This step of the workflow collects the net spin moment per atom, lattice parameter c, volume per atom and formation energy of 10 crystals of space group P-31c that contain fluorine, each calculated with PBE+U using VASP 6.6.1.

| crystal | net moment per atom (μB) | c (Å) | volume per atom (Å³) | formation energy (eV/atom) |
|---|---|---|---|---|
| MgCoAgF6 | 0.000 | 8.97 | 12.6 | -2.473 |
| LiCrPtF6 | 0.111 | 9.43 | 12.3 | -2.374 |
| SrVAgF6 | 0.222 | 10.04 | 16.5 | -3.120 |
| SrCrAgF6 | 0.333 | 9.97 | 16.2 | -3.050 |
| NaCaCrF6 | 0.333 | 9.61 | 14.0 | -3.475 |
| CaCoAgF6 | 0.444 | 9.38 | 14.6 | -2.650 |
| MnCdCuF6 | 0.444 | 9.61 | 13.8 | -2.390 |
| SrMnZnF6 | 0.556 | 10.49 | 15.4 | -3.269 |
| SrFeAgF6 | 0.556 | 10.06 | 16.4 | -2.872 |
| BaLiFeF6 | 0.556 | 11.15 | 15.3 | -3.345 |

Across most of the table, the crystals with a larger net spin moment per atom are also the ones with a larger lattice parameter c. This does not hold for CaCoAgF6 and SrVAgF6. Although CaCoAgF6 has the larger net spin moment per atom of the two (0.444 μB against 0.222 μB), its lattice parameter c is smaller, at 9.38 Å against 10.04 Å.